### Table of band gaps for crystals of space group Pm that contain oxygen

VASP 6.6.1 was used with HSE06 to calculate band gaps. The calculations cover 12 crystals of space group Pm that contain oxygen. The table below gives the results. The structures used here come from a prior relaxation with r2SCAN. The chemical formula alone gives the mean atomic mass. It is listed for reference, not as a calculated result.

\begin{tabular}{lrr}
\hline
crystal & band gap (eV) & mean atomic mass (u) \\
\hline
TiSi2GeO8 & 3.00 & 25.4 \\
ZrSi2GeO8 & 3.20 & 29.0 \\
MgZn3O4 & 3.03 & 35.6 \\
HfSi2GeO8 & 3.71 & 36.3 \\
TaNbV2O10 & 3.12 & 38.3 \\
MgZn5Cd2O8 & 2.05 & 44.0 \\
ZrHfGe2O8 & 5.65 & 45.2 \\
TaNb2SbO10 & 2.97 & 46.3 \\
ZrHfSn2O8 & 4.56 & 52.9 \\
ZnSnO2 & 1.06 & 54.0 \\
ZrTi2Pb3O9 & 3.34 & 63.5 \\
Zr2TiPb3O9 & 3.97 & 66.4 \\
\hline
\end{tabular}

The band gap ranges from 1.06 eV for ZnSnO2 to 5.65 eV for ZrHfGe2O8. No clear tendency links the band gap to the mean atomic mass in these data.